Calculated quantities: effective electron masses. Set: 16 crystals that contain aluminium. Method: PBEsol. Program: CP2K. Structural relaxation was performed separately, with r2SCAN. The mean atomic mass follows from the chemical formula and is therefore not an output of the calculations.

```json
[
  {"crystal": "BaTiAl2O6", "structure": "I-42m", "electron mass (mₑ)": 1.39, "mean atomic mass (u)": 33.52},
  {"crystal": "AlGa2In3P6", "structure": "Pm", "electron mass (mₑ)": 0.09, "mean atomic mass (u)": 58.06},
  {"crystal": "LuScAl2S6", "structure": "P2_1/c", "electron mass (mₑ)": 1.31, "mean atomic mass (u)": 46.62},
  {"crystal": "Sr2Al3Ge3PbH3", "structure": "R3", "electron mass (mₑ)": 0.24, "mean atomic mass (u)": 57.02},
  {"crystal": "AlI3O9", "structure": "P6_3", "electron mass (mₑ)": 0.77, "mean atomic mass (u)": 42.44},
  {"crystal": "Sc2AlInO6", "structure": "R3", "electron mass (mₑ)": 0.49, "mean atomic mass (u)": 32.77},
  {"crystal": "AlGa4InN6", "structure": "P3m1", "electron mass (mₑ)": 0.15, "mean atomic mass (u)": 42.06},
  {"crystal": "LaTiAlSnO6", "structure": "F-43m", "electron mass (mₑ)": 1.09, "mean atomic mass (u)": 42.85},
  {"crystal": "AlGaI6O18", "structure": "P3", "electron mass (mₑ)": 0.77, "mean atomic mass (u)": 44.08},
  {"crystal": "AlGa2InO6", "structure": "R3", "electron mass (mₑ)": 0.24, "mean atomic mass (u)": 37.72},
  {"crystal": "LuScAl2Se6", "structure": "P2_1/c", "electron mass (mₑ)": 1.21, "mean atomic mass (u)": 74.77},
  {"crystal": "LaAl2BiO6", "structure": "P4/mmm", "electron mass (mₑ)": 0.37, "mean atomic mass (u)": 49.78},
  {"crystal": "ScAlGa2N4", "structure": "Pm", "electron mass (mₑ)": 0.27, "mean atomic mass (u)": 33.43},
  {"crystal": "LiZr2AlO6", "structure": "Pmm2", "electron mass (mₑ)": 0.54, "mean atomic mass (u)": 31.24},
  {"crystal": "Sc3AlO6", "structure": "R-3", "electron mass (mₑ)": 2.47, "mean atomic mass (u)": 25.78},
  {"crystal": "LuAlO3", "structure": "R-3c", "electron mass (mₑ)": 0.33, "mean atomic mass (u)": 49.99}
]
```

No clear relation between mean atomic mass and effective electron mass is seen in this table. Effective electron mass ranges from 0.09 mₑ for AlGa2In3P6 to 2.47 mₑ for Sc3AlO6.